Crystals of space group Pm and their mean nearest-neighbour distance and net spin moment per atom

The table that follows gathers 13 crystals of space group Pm together with their mean nearest-neighbour distance and net spin moment per atom. The values are not measured but calculated, with PBEsol as implemented in VASP 6.6.1. Some of these crystals exist only on paper, and calculations of this kind cannot settle whether all of them can be made.

```
crystal	mean nearest-neighbour distance (Å)	net moment per atom (μB)
ZrHfV2O8	1.8666	0.17
NbVRu2O8	1.9171	0.10
TiNbVWO8	1.9353	0.17
HfTiCr2N2	1.9993	0.16
La2ScFeO6	2.0379	0.42
Hf3Ti2CrN6	2.1189	0.15
Co3NiSi2	2.2859	0.14
Co8Si3Ge	2.2943	0.15
Co6NiCu	2.4275	1.27
Al5CoNi2CuIr	2.4849	0.02
AlNiCu2Ag	2.5421	0.04
Co3Ag3Sn2	2.6489	0.41
Cr2BiSb3	2.6625	0.67
```

The mean nearest-neighbour distance gives little indication of the net spin moment per atom here. The two do not appear to be related in any clear way. The largest net spin moment per atom in the table belongs to Co6NiCu and the smallest to Al5CoNi2CuIr.